For 8 crystals of space group P2/m, the longitudinal speed of sound and mean nearest-neighbour distance listed here come from calculations with PET-OMAD-S, carried out in UPET.

```
crystal     longitudinal speed of sound (km/s)  mean nearest-neighbour distance (Å)
Sc2AlInN4                                8.171                               2.1753
Ti3Ta2NbC6                               7.315                               2.1610
Al3Cu2Ag                                 5.327                               2.5907
NbW3                                     4.833                               2.7450
Cu3PtSn4                                 3.879                               2.6077
Ag3PtSn4                                 3.357                               2.7497
Au3PtSn4                                 3.334                               2.7567
GePb3                                    2.166                               2.9623
```

The mean nearest-neighbour distance and the longitudinal speed of sound tend to pull in opposite directions: where the mean nearest-neighbour distance is larger, the longitudinal speed of sound is usually lower. Not every crystal follows suit. Although Sc2AlInN4 exceeds Ti3Ta2NbC6 in mean nearest-neighbour distance, with 2.1753 Å against 2.1610 Å, its longitudinal speed of sound of 8.171 km/s is higher than that of Ti3Ta2NbC6, which is 7.315 km/s. Going down the group for one element while the rest stays fixed pushes the longitudinal speed of sound downwards without interruption: Cu3PtSn4 3.879 km/s, Ag3PtSn4 3.357 km/s, Au3PtSn4 3.334 km/s.